Calculations with r2SCAN, performed in VASP 6.6.1, yield the defect formation energy and gap between filled and empty levels of the 10 point defects in crystals that contain magnesium listed below.

| crystal | crystal structure | defect | defect formation energy (eV) | gap between filled and empty levels (eV) |
|---|---|---|---|---|
| MgZn2CdO4 | Pm | Li interstitial, cell of 33 atoms | −0.3 | 0.00 |
| MgO | rock salt | O vacancy, cell of 53 atoms | 1.5 | 3.27 |
| MgGaInO4 | R3m | H interstitial, cell of 29 atoms | 1.9 | 0.00 |
| MgHgTe2 | R3m | Hg-on-Te antisite (next to 1 Hg and 3 Mg), cell of 28 atoms | 2.3 | 0.83 |
| MgPb3Se4 | R-3m | Pb vacancy (site 2 of 2), cell of 31 atoms | 2.3 | 0.00 |
| Mg3Zn2O5 | I4/mmm | Zn-on-Mg antisite (site 2 of 2), cell of 50 atoms | 2.9 | 2.80 |
| Mg2ZnCd2Te5 | Cm | Te vacancy (next to 1 Cd, 2 Mg and 1 Zn), cell of 29 atoms | 3.3 | 2.03 |
| Mg2ZnO3 | P-3m1 | H interstitial, cell of 49 atoms | 3.4 | 0.00 |
| MgCdS2 | P3m1 | Cd vacancy, cell of 35 atoms | 4.7 | 0.00 |
| MgZnO2 | Cm | O vacancy (site 3 of 8), cell of 31 atoms | 5.3 | 2.00 |

Within this table, the gap between filled and empty levels and the defect formation energy show no clear relation. All defects considered are neutral. Their energies are given for exchange of atoms with the pure elements.